### Calculated density of states near the Fermi level and work function of films that contain tantalum

We calculated the density of states near the Fermi level and work function of 8 films that contain tantalum with PBE, using SIESTA, and collected the results in the table. The structures used here come from an earlier relaxation with PBEsol, a different method.

| crystal | crystal structure | film | DOS within 0.2 eV of the Fermi level (states/eV per atom) | work function (eV) |
|---|---|---|---|---|
| TaCo3(0001) | R-3m | 10.3 Å | 1.507 | 4.80 |
| Ta3W2N5(11-20) | – | 7 Å, W at the surface | 0.518 | 4.41 |
| TaVRu2(110) | P4/mmm | 6.2 Å | 1.005 | 4.39 |
| Ta2NbRu3(110) | P4/mmm | 4.3 Å | 1.203 | 3.99 |
| Ta3Nb2N5(11-20) | – | 7 Å, Nb at the surface | 0.512 | 3.59 |
| Ta2AlC(11-20) | R-3m | 6.2 Å | 0.506 | 3.35 |
| TaNb(100) | Cmmm | 4.9 Å | 0.832 | 3.00 |
| BaTaS3(10-10) | P6_3/mmc | 17.7 Å | 0.284 | 2.88 |

Among these crystals, BaTaS3(10-10) has the smallest work function (2.88 eV) and TaCo3(0001) the largest (4.80 eV). There is a clear tendency in the table. Crystals whose work function is larger usually have a density of states near the Fermi level that is higher. One pair that goes against it is Ta3W2N5(11-20) (work function 4.41 eV, density of states near the Fermi level 0.518 states/eV per atom) and Ta2NbRu3(110) (work function 3.99 eV, density of states near the Fermi level 1.203 states/eV per atom). Ta3W2N5(11-20) has the larger work function, yet its density of states near the Fermi level is lower.